The formation energy, volume per atom, minimum optical phonon frequency and density of states at the Fermi level of 6 crystals of three elements were computed at the LDA level with the unnamed plane-wave code. The table below gives the results.

```
crystal,formation energy (eV/atom),volume per atom (Å³),min. optical phonon at Γ (cm⁻¹),DOS at the Fermi level (states/eV per atom)
TiMoN2 (P4/mmm),-1.316,9.391,-225.17,0.54
CoSb6S2 (P-62m),0.143,21.925,-167.63,0.74
CoSb6Se2 (P-62m),0.129,23.068,-100.05,0.68
CoSb6Te2 (P-62m),0.140,25.169,-59.02,0.63
Ta2GeC (P3m1),0.220,16.241,42.57,0.59
TiWO4 (Cmmm),-2.797,10.470,138.68,0.56
```

The highest minimum optical phonon frequency in the table belonged to TiWO4 (138.68 cm⁻¹), the lowest to TiMoN2 (−225.17 cm⁻¹). Sorting by the density of states at the Fermi level did not bring the minimum optical phonon frequency into any clear order here. Down one group of the periodic table, the minimum optical phonon frequency rose steadily: CoSb6S2 −167.63 cm⁻¹, CoSb6Se2 −100.05 cm⁻¹, CoSb6Te2 −59.02 cm⁻¹.

Compared with measurement, LDA volumes are usually a little smaller and LDA densities a little higher. In the phonon table, imaginary frequencies were recorded as negative numbers. Where one appeared, the structure was not stable in this form.